Below are DSH values of band gaps for 17 crystals that contain oxygen, obtained with the unnamed code. Structures were relaxed beforehand with r2SCAN. Unlike the other columns, the mean atomic mass is fixed by the formula alone.

```
crystal     structure  mean atomic mass (u)  band gap (eV)
BiFeO3            R3c                    63           4.01
Ba2ScTaO6       Fm-3m                    60           5.89
WO3            P4/ncc                    58           3.01
BaO2           I4/mmm                    56           5.65
BaCaScTaO6      F-43m                    50           5.99
BaSrO4           Cmmm                    48           6.19
LaMg2TaO6        C2/m                    46           5.88
Y2O3             Pnma                    45           5.43
Y7ScO12            Pm                    43           5.47
Ca2ScTaO6       Fm-3m                    40           6.10
SrO2           I4/mmm                    40           6.80
ZnGeO3            R-3                    37           5.74
YScO3          Pmn2_1                    36           4.86
YSc3O6         Pmn2_1                    32           5.19
AlCuO2       P6_3/mmc                    31           4.23
Sc2O3            Pnma                    28           4.98
MgO         rock salt                    20           8.46
```

MgO has the largest band gap (8.46 eV), WO3 the smallest (3.01 eV). Mean atomic mass and band gap show no clear relation in this table.